For 6 crystals that contain hafnium, the minimum optical phonon frequency, density and electronic permittivity were calculated with PBEsol using VASP, and the results are given below.

```
crystal,structure,min. optical phonon at Γ (cm⁻¹),density (g/cm³),electronic relative permittivity
ZrHf3O8,P-43m,-122.3,9.72,5.3
Ca2HfO4,I4/mmm,-127.0,5.49,4.2
MgHfN2,I-42d,157.4,6.89,5.8
HfTiPb2O6,Fm-3m,-131.8,9.48,7.5
Hf2TiSiO8,I-4m2,112.4,6.85,4.5
HfSn3O8,P-42m,-149.1,8.14,5.3
```

A tendency is seen for the density to be higher where the electronic permittivity is higher. Against this tendency, the density of MgHfN2 (6.89 g/cm³) is lower than that of ZrHf3O8 (9.72 g/cm³), even though the electronic permittivity of MgHfN2 (5.8) is higher than that of ZrHf3O8 (5.3). Among the listed crystals, the density of ZrHf3O8 is highest and that of Ca2HfO4 is lowest, with 9.72 g/cm³ and 5.49 g/cm³ respectively.

The phonon frequencies are tabulated with imaginary values written as negative numbers. Any negative value therefore marks the structure as unstable in this form.